I calculated the density and lattice parameter a of 6 crystals of space group P-4m2 that contain tin with AM05, using VASP 6.6.1, and put the results in the table below. I didn't compute the mean atomic mass. It is simply worked out from the formula.

| crystal | density (g/cm³) | a (Å) | mean atomic mass (u) |
|---|---|---|---|
| Nb5VSn2 | 8.791 | 5.22 | 94 |
| NbV5Sn2 | 7.888 | 5.01 | 73 |
| Ge3Sn | 5.364 | 4.19 | 84 |
| MnAl2FeSn2 | 6.733 | 4.08 | 67 |
| HfSnC2 | 8.371 | 3.57 | 80 |
| HfSn3O8 | 8.098 | 3.56 | 55 |

Crystals with a higher mean atomic mass mostly have a larger lattice parameter a as well, though not in every case. One case that doesn't fit is Ge3Sn compared with NbV5Sn2. The mean atomic mass of Ge3Sn is 84 u and that of NbV5Sn2 is 73 u, but the lattice parameter a of Ge3Sn (4.19 Å) is smaller than the 5.01 Å of NbV5Sn2. Of all the entries, Nb5VSn2 comes out with the largest lattice parameter a (5.22 Å), while the smallest lattice parameter a belongs to HfSn3O8 (3.56 Å).